# Crystals of space group Pmma: maximum atomic spin moment and lattice parameter c

Here are maximum atomic spin moment and lattice parameter c of 11 crystals of space group Pmma. Every number comes from a PBE+U calculation in VASP 6.6.1.

```
crystal	max. spin moment of an atom (μB)	c (Å)
Gd2Ga2Ni3	6.9	6.92
EuZn4Co	6.7	7.11
CsScFe2F10	4.4	6.82
SrLuFe2O5	4.2	7.58
RbMn3F10	4.1	7.00
CsMn2InF10	4.0	6.99
CsScMn2F10	4.0	6.98
RbInNi2F10	2.3	6.52
RbV3F10	1.9	6.60
RbSc2VF10	1.9	6.73
RbTa2CoO7	1.9	5.52
```

- Gd2Ga2Ni3 and CsScMn2F10 have nearly the same lattice parameter c (6.92 Å and 6.98 Å) but clearly different maximum atomic spin moment (6.9 μB and 4.0 μB).
- In most cases, the crystal with the larger lattice parameter c also has the larger maximum atomic spin moment.
- The tendency breaks for SrLuFe2O5 and Gd2Ga2Ni3. Although the lattice parameter c of SrLuFe2O5 (7.58 Å) is larger than that of Gd2Ga2Ni3 (6.92 Å), the maximum atomic spin moment of SrLuFe2O5 (4.2 μB) is smaller than that of Gd2Ga2Ni3 (6.9 μB).
- Mean maximum atomic spin moment: 2.4 μB for the 5 crystals that contain rubidium, 5.0 μB for the remaining ones.